## A comparison of lattice parameter b, lattice parameter c and density of states near the Fermi level among crystals of space group Ama2

The lattice parameter b, lattice parameter c and density of states near the Fermi level shown below for 9 crystals of space group Ama2 were calculated with PBEsol, with every run done in GPAW.

```
crystal    b (Å)   c (Å)  DOS within 0.2 eV of the Fermi level (states/eV per atom)
TiMn2Sn   9.8671  5.3122                                                      0.870
Mn2FeGe   8.8211  5.0796                                                      0.789
MnCu2Sn   9.4526  5.5383                                                      0.679
SiC       9.0892  6.7995                                                      0.183
Mn2CuSn   9.4089  5.4400                                                      0.768
WMo       7.1009  7.1031                                                      0.505
Ag2AuSn  10.3447  5.9660                                                      0.272
Ni2CuSn   9.2087  5.2507                                                      0.583
Cu2AuSn  10.1743  5.7152                                                      0.262
```

- Crystals with a larger lattice parameter c tend to have a lower density of states near the Fermi level, though not without exceptions.
- Compare Mn2CuSn and Ni2CuSn. The lattice parameter c of Mn2CuSn (5.4400 Å) is larger than that of Ni2CuSn (5.2507 Å), but the density of states near the Fermi level of Mn2CuSn (0.768 states/eV per atom) is higher than that of Ni2CuSn (0.583 states/eV per atom).
- Mean density of states near the Fermi level: 0.776 states/eV per atom for the 4 crystals that contain manganese, 0.361 states/eV per atom for all others.